Here we compare maximum zone-centre phonon frequency without LO shift, band gap and formation energy for 11 crystals of space group P4/mmm that contain oxygen. The values come from calculations with PBEsol, run in VASP.

| crystal | max. phonon at Γ, no LO shift (cm⁻¹) | band gap (eV) | formation energy (eV/atom) |
|---|---|---|---|
| La2GePbO6 | 680 | 0.000 | -1.970 |
| HfNbSn2O6 | 706 | 0.000 | -2.259 |
| TaAlPb2O6 | 736 | 1.414 | -2.306 |
| ZrTiSn2O6 | 757 | 1.112 | -2.349 |
| Sr2NbPbO6 | 739 | 0.000 | -2.364 |
| NaLiTa2O6 | 952 | 2.258 | -2.674 |
| BaNaTi2O6 | 714 | 0.000 | -2.785 |
| BaSrHfSnO6 | 788 | 1.932 | -2.917 |
| CaHf2SnO6 | 817 | 2.791 | -2.940 |
| HfTaO4 | 586 | 0.000 | -3.012 |
| CaHfAl2O6 | 851 | 2.159 | -3.046 |

Look at maximum zone-centre phonon frequency without LO shift and band gap side by side. A higher maximum zone-centre phonon frequency without LO shift usually comes with a larger band gap. Take ZrTiSn2O6 and TaAlPb2O6. ZrTiSn2O6 has the higher maximum zone-centre phonon frequency without LO shift, 757 cm⁻¹ against 736 cm⁻¹. But its band gap is smaller, 1.112 eV against 1.414 eV.